## Calculated minimum direct gaps of crystals of space group P-3m1

Calculations with LAK in VASP 6.6.1 have now been completed for 9 crystals of space group P-3m1, and the table presents the resulting minimum direct gaps. Before the present calculations, PBE had been used to relax the crystal structures. The mean atomic mass is included for reference. It is obtained from the formula and does not depend on the calculations.

\begin{tabular}{lrr}
\hline
crystal & mean atomic mass (u) & minimum direct gap (eV) \\
\hline
Sc2AlN3 & 26 & 2.53 \\
SnPb2Se3 & 128 & 0.64 \\
Sr3ZrSn2O9 & 49 & 4.14 \\
Na2LiF3 & 18 & 7.21 \\
KInBr2 & 78 & 3.16 \\
AlGa2N3 & 35 & 3.36 \\
SrCd2Sb2 & 111 & 0.48 \\
RbAg3O2 & 74 & 1.62 \\
LuF3 & 58 & 8.06 \\
\hline
\end{tabular}

- Crystals with a larger minimum direct gap tend to have a lower mean atomic mass, although the relation is not strict.
- This does not hold for LuF3 and Sc2AlN3. The minimum direct gap is 8.06 eV for LuF3 and 2.53 eV for Sc2AlN3, while the mean atomic mass is 58 u and 26 u, so the mean atomic mass of LuF3 is higher.
- Among all entries, the minimum direct gap is largest for LuF3, with 8.06 eV, and smallest for SrCd2Sb2, with 0.48 eV.